Here we collect lattice parameter a, formation energy and Fermi velocity of 9 crystals with the Heusler structure, each value calculated with AM05 using VASP.

| crystal | a (Å) | formation energy (eV/atom) | mean Fermi velocity (×10⁵ m/s) |
|---|---|---|---|
| Ni2CuSb | 5.8937 | -0.16 | 6.4 |
| KAg2Sb | 7.1478 | 0.07 | 6.8 |
| ZrAlCu2 | 6.1729 | -0.37 | 7.2 |
| MnNi2Sb | 5.9615 | -0.14 | 4.6 |
| ZrAlGa2 | 6.5468 | -0.08 | 4.6 |
| FeRu2Pb | 6.2190 | 0.41 | 3.6 |
| ZrAlCd2 | 6.7971 | 0.11 | 3.9 |
| VNi2Sb | 5.9721 | -0.10 | 2.0 |
| FeRu2Sn | 6.1331 | 0.01 | 3.5 |

The lattice parameter a is largest for KAg2Sb (7.1478 Å) and smallest for Ni2CuSb (5.8937 Å). The lattice parameter a and the formation energy tend to rise together here: a larger lattice parameter a usually comes with a higher formation energy. Compare KAg2Sb with FeRu2Pb: the lattice parameter a of KAg2Sb is larger (7.1478 Å against 6.2190 Å), and still its formation energy is lower, at 0.07 eV/atom against 0.41 eV/atom.